### Computed densities of states near the Fermi level across crystals of space group I4/mmm that contain arsenic

Calculated densities of states near the Fermi level are given for 9 crystals of space group I4/mmm that contain arsenic, using PBE as implemented in SIESTA 5.4.2. Before the present calculations, each structure was relaxed with PBEsol. The mean atomic mass is not a calculated result but follows from the formula.

```
crystal	DOS within 0.2 eV of the Fermi level (states/eV per atom)	mean atomic mass (u)
RbFe2As2	0.8	69.4
BaCr2As2	0.7	78.2
BaFe2As2	0.6	79.8
BaNi2As2	0.7	80.9
SrRu2As2	0.3	87.9
CsZr2As2	0.5	93.0
BaPd2As2	0.4	100.0
BaAg2As2	0.4	100.6
TaAs2	0.4	110.3
```

Among all entries, RbFe2As2 has the highest density of states near the Fermi level at 0.8 states/eV per atom, while SrRu2As2 has the lowest at 0.3 states/eV per atom. A higher mean atomic mass mostly goes with a lower density of states near the Fermi level, though not in every case. An exception is BaPd2As2, whose mean atomic mass of 100.0 u exceeds that of SrRu2As2 (87.9 u), yet whose density of states near the Fermi level (0.4 states/eV per atom) is higher than that of SrRu2As2 (0.3 states/eV per atom).